Point defects in crystals that contain carbon: maximum shift of a host atom, outward shift of the neighbours and defect formation energy

The numbers in this table are calculated, not measured: maximum shift of a host atom, outward shift of the neighbours and defect formation energy for 8 point defects in crystals that contain carbon, from SevenNet-0 runs in SevenNet.

| crystal | crystal structure | defect | max. shift of a host atom (Å) | mean outward shift of neighbours (Å) | defect formation energy (eV) |
|---|---|---|---|---|---|
| Ti3CN2 | Immm | Ti vacancy (site 2 of 2), cell of 29 atoms | 0.10 | 0.06 | 4.77 |
| GeC | zinc blende | C vacancy, cell of 31 atoms | 0.03 | 0.03 | 0.49 |
| Si3Ge2Sn2C3 | P3m1 | Si-on-Ge antisite (3-fold site), cell of 30 atoms | 0.10 | −0.03 | 0.04 |
| Ta2WMoC4 | Amm2 | W-on-Ta antisite (site 1 of 2), cell of 24 atoms | 0.04 | −0.02 | 0.30 |
| Hf3CN2 | I4/mmm | N-on-C antisite, cell of 30 atoms | 0.03 | 0.01 | −1.47 |
| HfNbCN | P3m1 | Nb vacancy, cell of 35 atoms | 0.12 | 0.10 | 3.15 |
| WSiC2 | P6_3mc | Si vacancy, cell of 31 atoms | 0.41 | 0.17 | 5.30 |
| Ta3Nb2C5 | C2/m | C vacancy (site 1 of 3), cell of 29 atoms | 0.09 | 0.07 | 0.53 |

There is a general tendency for a larger outward shift of the neighbours to come with a higher defect formation energy. The N-on-C antisite in Hf3CN2 and the Si-on-Ge antisite in Si3Ge2Sn2C3 don't fit this. The outward shift of the neighbours of the N-on-C antisite in Hf3CN2 is larger (0.01 Å vs. −0.03 Å), but its defect formation energy of −1.47 eV is lower than the 0.04 eV of the Si-on-Ge antisite in Si3Ge2Sn2C3. The outward shift of the neighbours of the Si vacancy in WSiC2 is largest in the table at 0.17 Å, while that of the Si-on-Ge antisite in Si3Ge2Sn2C3 is smallest at −0.03 Å.

We treat the defects as neutral and give their energies for exchange of atoms with the pure elements.